Calculations with PBEsol, carried out in the unnamed code, provided the density, formation energy and mean nearest-neighbour distance of the 8 crystals of space group Fd-3m given in the table.

| crystal | density (g/cm³) | formation energy (eV/atom) | mean nearest-neighbour distance (Å) |
|---|---|---|---|
| Si3As4 | 4.6 | 0.121 | 2.4272 |
| Fe3N4 | 6.2 | 0.026 | 1.8030 |
| Ge3N4 | 6.5 | −0.106 | 1.9252 |
| Al3Te4 | 5.1 | −0.311 | 2.6935 |
| V2C | 5.9 | −0.439 | 1.9949 |
| Nb2C | 7.9 | −0.464 | 2.1685 |
| Ta2C | 15.2 | −0.511 | 2.1676 |
| ScTaC2 | 9.1 | −0.766 | 2.2318 |

The formation energy is highest for Si3As4 (0.121 eV/atom) and lowest for ScTaC2 (−0.766 eV/atom). In general, a higher density is accompanied by a lower formation energy. An exception to this trend is Fe3N4: its density is higher than that of Al3Te4 (6.2 g/cm³ vs 5.1 g/cm³), yet its formation energy is higher (0.026 eV/atom vs −0.311 eV/atom). Another deviation is observed for Ge3N4 and V2C. The higher density is obtained for Ge3N4 (6.5 g/cm³, against 5.9 g/cm³ for V2C), but the formation energy of Ge3N4, −0.106 eV/atom, is higher than the value of −0.439 eV/atom obtained for V2C. Descending the group in the series V2C −0.439 eV/atom, Nb2C −0.464 eV/atom, Ta2C −0.511 eV/atom leads to a lower formation energy at every step. When the crystals are divided according to whether they contain carbon, the mean formation energy is −0.545 eV/atom for the 4 that do and −0.068 eV/atom for those that do not.